Computed volume per atom and elastic constant C12 for crystals of space group P4/nmm

The table lists the volume per atom and elastic constant C12 of 9 crystals of space group P4/nmm, all calculated with PET-OMat-S+D3(BJ) in UPET.

\begin{tabular}{lrr}
\hline
crystal & volume per atom (Å³) & C12 (GPa) \\
\hline
CsCdP & 28.96 & 13.3 \\
Bi2Te2O & 27.77 & 51.0 \\
RbCdP & 26.76 & 13.1 \\
KCdP & 24.94 & 16.6 \\
CaLiSb & 23.70 & 14.3 \\
TiBrCl & 21.74 & 72.4 \\
Bi2S2O & 21.62 & 81.9 \\
PbO & 20.09 & 61.2 \\
LaClO & 19.23 & 52.2 \\
\hline
\end{tabular}

Of all entries, CsCdP shows the largest volume per atom (28.96 Å³), while LaClO shows the smallest (19.23 Å³). The table shows a tendency for the elastic constant C12 to decrease as the volume per atom increases.

Compare Bi2Te2O with CaLiSb: the volume per atom of Bi2Te2O, 27.77 Å³, exceeds that of CaLiSb, 23.70 Å³, yet the elastic constant C12 of Bi2Te2O, 51.0 GPa, is higher than the 14.3 GPa of CaLiSb. Down one group of the periodic table, with only one element changing, the volume per atom rises at each step: KCdP 24.94 Å³, RbCdP 26.76 Å³, CsCdP 28.96 Å³.